# Calculated density of states near the Fermi level, volume per atom and formation energy for crystals that contain silver

For 8 crystals that contain silver, the density of states near the Fermi level, volume per atom and formation energy were calculated with PBE+D4 using CP2K 2026.2. The values are given below.

| crystal | structure | DOS within 0.2 eV of the Fermi level (states/eV per atom) | volume per atom (Å³) | formation energy (eV/atom) |
|---|---|---|---|---|
| LiAgH3 | R3c | 0.1 | 9.280 | 0.0155 |
| AgAu2 | P6_3/mmc | 0.3 | 17.424 | 0.0282 |
| Al4Ag | I4/mmm | 0.3 | 16.017 | -0.0091 |
| CaAlAgAs2 | Pmmm | 0.3 | 26.508 | -0.0465 |
| AgSe3 | P4/mmm | 0.4 | 21.614 | 0.1114 |
| LiAgCl3 | R3c | 0.6 | 20.868 | -1.0433 |
| Cs2NaAgF6 | Fm-3m | 0.9 | 18.171 | -2.1210 |
| Cs2KAgF6 | Fm-3m | 1.0 | 20.420 | -2.1246 |

Of all entries, AgSe3 has the highest formation energy, at 0.1114 eV/atom, while Cs2KAgF6 has the lowest formation energy, at -2.1246 eV/atom. A higher formation energy mostly goes together with a lower density of states near the Fermi level in this table. A counterexample is given by AgSe3 and LiAgH3. Although AgSe3 has the higher formation energy (0.1114 eV/atom against 0.0155 eV/atom), a higher density of states near the Fermi level is obtained for it (0.4 states/eV per atom against 0.1 states/eV per atom).